### Calculated volume per atom and density for crystals of space group Cmmm that contain nitrogen

The table gives volume per atom and density for 12 crystals of space group Cmmm that contain nitrogen, calculated with PET-OMat-S in UPET 0.3.1. Mean atomic mass needs no calculation and is derived from the formula.

```
crystal    volume per atom (Å³)  mean atomic mass (u)  density (g/cm³)
Sc3InN4                    11.9                    38             5.33
BiSbN2Cl2                  20.3                    72             5.85
ScAlIn2N4                  11.7                    45             6.33
Ti2Nb2CN3                  10.6                    42             6.60
AlGa4InN6                  10.2                    42             6.85
ScGaIn2N4                  12.0                    50             6.92
Ti3Nb2WN6                  10.3                    50             8.05
Nb2Cr3WN6                   9.9                    51             8.51
Zr3Nb2WN6                  11.4                    61             8.79
ZrHf2NbN4                  11.6                    75            10.68
Hf2TiTaN4                  11.0                    80            12.14
Hf3Nb2WN6                  11.2                    82            12.18
```

The density is highest for Hf3Nb2WN6 and lowest for Sc3InN4. Crystals with a higher mean atomic mass mostly have a higher density as well. An exception is BiSbN2Cl2. Its mean atomic mass, 72 u, is higher than that of ScGaIn2N4, 50 u, but its density, 5.85 g/cm³, is lower than the 6.92 g/cm³ of ScGaIn2N4. The volume per atom of BiSbN2Cl2, 20.3 Å³, exceeds that of ScGaIn2N4, 12.0 Å³, enough to make BiSbN2Cl2 the less dense of the two although its atoms are heavier. For Ti3Nb2WN6 8.05 g/cm³, Zr3Nb2WN6 8.79 g/cm³, Hf3Nb2WN6 12.18 g/cm³, which differ only in one element from the same group, the density rises steadily. Averaged over the 3 crystals that contain hafnium, the density is 11.67 g/cm³, against 7.03 g/cm³ for the rest.